# Computed mean nearest-neighbour distance and density of selected crystals that contain arsenic

Using GPAW 26.7.0 at the WC level, we calculated the mean nearest-neighbour distance and density of 12 crystals that contain arsenic. The values are listed below.

| crystal | structure | mean nearest-neighbour distance (Å) | density (g/cm³) |
|---|---|---|---|
| BaRh2As2 | I4/mmm | 2.638 | 7.8 |
| HgAs2O6 | P-31m | 1.914 | 7.1 |
| In2SbAs | P3m1 | 2.685 | 5.7 |
| Ga3As2N | I-4m2 | 2.257 | 5.5 |
| Ga2SbAs | P-4m2 | 2.530 | 5.4 |
| BAs | zinc blende | 2.069 | 5.2 |
| Li4ZnCd3As4 | P-43m | 2.633 | 5.2 |
| AlGa2SbAs2 | P3m1 | 2.492 | 4.9 |
| LiZnAs | half-Heusler | 2.552 | 4.8 |
| Ga2BAsP2 | I-4m2 | 2.231 | 4.4 |
| Al3GaAs2N2 | P-4m2 | 2.155 | 4.2 |
| Sc3AgAs2Se2 | P-4m2 | 2.586 | 4.2 |

Of the crystals in the table, In2SbAs has the largest mean nearest-neighbour distance (2.685 Å) and HgAs2O6 the smallest mean nearest-neighbour distance (1.914 Å). For this set of crystals, the mean nearest-neighbour distance neither rises nor falls consistently with the density.